Calculated density and minimum direct gap of crystals that contain fluorine

Listed below are the density and minimum direct gap of 8 crystals that contain fluorine, as calculated with PW91 in GPAW.

| crystal | structure | density (g/cm³) | minimum direct gap (eV) |
|---|---|---|---|
| SrClF | P4/nmm | 3.886 | 5.952 |
| KZnF3 | cubic perovskite | 3.883 | 5.354 |
| CaF2 | Pnma | 3.368 | 7.531 |
| CaF2 | rutile | 2.647 | 6.841 |
| AlF3 | ReO3 type | 2.889 | 8.294 |
| PbClF | P4/nmm | 6.956 | 3.418 |
| LaYF6 | P2/m | 4.314 | 6.597 |
| Rb4PdPtF12 | R-3m | 4.266 | 1.608 |

- The highest density in the table is found for PbClF (6.956 g/cm³), and the lowest density for CaF2 (rutile) (2.647 g/cm³).
- An inverse relation between minimum direct gap and density is seen: the crystals with a larger minimum direct gap mostly show a lower density.
- One deviation is seen for LaYF6 compared with KZnF3: the minimum direct gap is larger for LaYF6 (6.597 eV) than for KZnF3 (5.354 eV), whereas the density of LaYF6 (4.314 g/cm³) is higher than that of KZnF3 (3.883 g/cm³).